## Computed density of states near the Fermi level and work function of films that contain indium

For 6 films that contain indium we computed the density of states near the Fermi level and work function at the RPBE level in SIESTA. The results are given in the following table. The geometries come from an earlier relaxation with PBE.

```
crystal        crystal structure                    film  DOS within 0.2 eV of the Fermi level (states/eV per atom)  work function (eV)
Al3In(0001)             P6_3/mmc                  12.8 Å                                                       0.46                3.64
InCd2Te3(001)                  –  9 Å, Cd at the surface                                                       0.38                4.19
Zn2InTe3(001)                  –  9 Å, Zn at the surface                                                       0.35                4.10
InTe(001)                      –  9 Å, In at the surface                                                       0.42                4.39
InPb(11-20)                 R-3m                   7.0 Å                                                       0.55                3.44
InNi3(111)            Cu3Au type                   8.6 Å                                                       1.10                4.23
```

Comparing the density of states near the Fermi level with the work function across the table shows no clear pattern. The mean work function is 4.23 eV for the group of 3 crystals that contain tellurium, against 3.77 eV outside that group.